Using UPET with PET-OMat-S, the shear modulus, minimum optical phonon frequency, volume per atom and elastic constant C13 were calculated for each of 9 crystals that contain aluminium, and the table records the results.

| crystal | shear modulus (GPa) | min. optical phonon at Γ (cm⁻¹) | volume per atom (Å³) | C13 (GPa) |
|---|---|---|---|---|
| Al4CoRh2Ru (P4mm) | 107.35 | 96 | 13.1 | 120.0 |
| Al3NiCu2 (P4/mmm) | 41.37 | 118 | 12.8 | 123.0 |
| Al5Bi2Sb3 (R3m) | 25.75 | 31 | 31.5 | 21.2 |
| Al2Co (CdI2 type) | 51.20 | 163 | 13.7 | 52.0 |
| NbAl6W (P4/mmm) | 77.94 | 114 | 15.6 | 71.6 |
| AlIn7Sb5As3 (P3m1) | 19.71 | 18 | 33.1 | 22.5 |
| Al7Ni2Cu3Ru2 (P4mm) | 70.08 | 60 | 13.0 | 115.9 |
| Al2S3 (R-3c) | 51.16 | 162 | 17.5 | 54.8 |
| Sc6AlGaC2 (P4/mmm) | 81.42 | 120 | 18.2 | 40.2 |

On the whole, the volume per atom was smaller where the elastic constant C13 was higher. This did not hold for Al4CoRh2Ru and Al7Ni2Cu3Ru2. Although the elastic constant C13 was higher for Al4CoRh2Ru (120.0 GPa) than for Al7Ni2Cu3Ru2 (115.9 GPa), the volume per atom of Al4CoRh2Ru (13.1 Å³) was larger than that of Al7Ni2Cu3Ru2 (13.0 Å³). In this set, the elastic constant C13 ranged from 21.2 GPa for Al5Bi2Sb3 to 123.0 GPa for Al3NiCu2.